### Table of films with (100) faces with work function and density of states near the Fermi level

We calculated the work function and density of states near the Fermi level of 7 films with (100) faces. The method was PBE. The calculations ran in VASP. The structures used here come from an earlier relaxation with LDA.

| crystal | crystal structure | film | work function (eV) | DOS within 0.2 eV of the Fermi level (states/eV per atom) |
|---|---|---|---|---|
| ZrHfAs4(100) | Pmn2_1 | 3.6 Å | 4.43 | 0.2 |
| Au(100) | I4/mmm | 11.9 Å | 4.87 | 0.3 |
| Pt2SiGe(100) | Pmn2_1 | 5.4 Å | 4.74 | 0.4 |
| SrSi(100) | – | 9 Å, Sr at the surface | 3.22 | 0.7 |
| YIr2Si2(100) | I4/mmm | 10.0 Å | 4.38 | 0.5 |
| SrCaSi2(100) | – | 9 Å, Ca at the surface | 3.47 | 0.8 |
| TiSi(100) | Pnma | 9.6 Å | 2.93 | 0.5 |

No crystal in the table has a density of states near the Fermi level above that of SrCaSi2(100), which is 0.8 states/eV per atom. No crystal has one below that of ZrHfAs4(100), which is 0.2 states/eV per atom. Crystals with a larger work function mostly have a lower density of states near the Fermi level. An exception is SrCaSi2(100). Its work function of 3.47 eV is larger than the 2.93 eV of TiSi(100). Its density of states near the Fermi level of 0.8 states/eV per atom is higher than the 0.5 states/eV per atom of TiSi(100).